### Crystals that contain nickel: density of states near the Fermi level, density and minimum optical phonon frequency

For 6 crystals that contain nickel I ran PBE calculations in VASP. The table gives the resulting density of states near the Fermi level, density and minimum optical phonon frequency.

| crystal | structure | DOS within 0.2 eV of the Fermi level (states/eV per atom) | density (g/cm³) | min. optical phonon at Γ (cm⁻¹) |
|---|---|---|---|---|
| NiIrRu2 | P3m1 | 1.06 | 14.1 | 104.4 |
| YbNi2SiGe | I4mm | 0.62 | 8.2 | 104.6 |
| AlNi2Si | P4/mmm | 0.27 | 6.2 | 116.2 |
| AlNi2Ge | Heusler | 0.34 | 7.3 | 126.1 |
| Ta2Ni | antifluorite | 1.27 | 13.3 | 152.2 |
| ZnNiCu2 | P4/mmm | 0.29 | 8.6 | 158.3 |

NiIrRu2 has the highest density in the table, 14.1 g/cm³. AlNi2Si has the lowest, 6.2 g/cm³. The density and the density of states near the Fermi level tend to rise together in this table. One exception: NiIrRu2 has a higher density than Ta2Ni, 14.1 g/cm³ against 13.3 g/cm³, but its density of states near the Fermi level is lower, 1.06 states/eV per atom against 1.27 states/eV per atom.